Table of formation energies for a set of crystals of space group C222

Using GPAW 26.7.0 with r2SCAN, we computed the formation energies for a set of 8 crystals of space group C222, listed in the table that follows. Unlike the other columns, the mean atomic mass is taken straight from the formula.

<table>
<tr><th>crystal</th><th>mean atomic mass (u)</th><th>formation energy (eV/atom)</th></tr>
<tr><td>Hf3TaSi8</td><td>78</td><td>-0.47</td></tr>
<tr><td>HfVIr2O8</td><td>62</td><td>-1.84</td></tr>
<tr><td>Zr3TaSi8</td><td>57</td><td>-0.51</td></tr>
<tr><td>ZrTi2TaSi8</td><td>49</td><td>-0.49</td></tr>
<tr><td>Ti3TaSi8</td><td>46</td><td>-0.51</td></tr>
<tr><td>Ti2TaNbO8</td><td>41</td><td>-3.06</td></tr>
<tr><td>Al2B4P5N</td><td>22</td><td>-0.19</td></tr>
<tr><td>Al2B4PN5</td><td>17</td><td>-0.81</td></tr>
</table>

At the top of the range, the formation energy of Al2B4P5N is highest, at -0.19 eV/atom. At the bottom sits Ti2TaNbO8, with -3.06 eV/atom. Across this set, knowing the formation energy of a crystal says little about its mean atomic mass. Averaged over the 4 crystals that contain silicon, the formation energy is -0.49 eV/atom. For the others it is -1.48 eV/atom.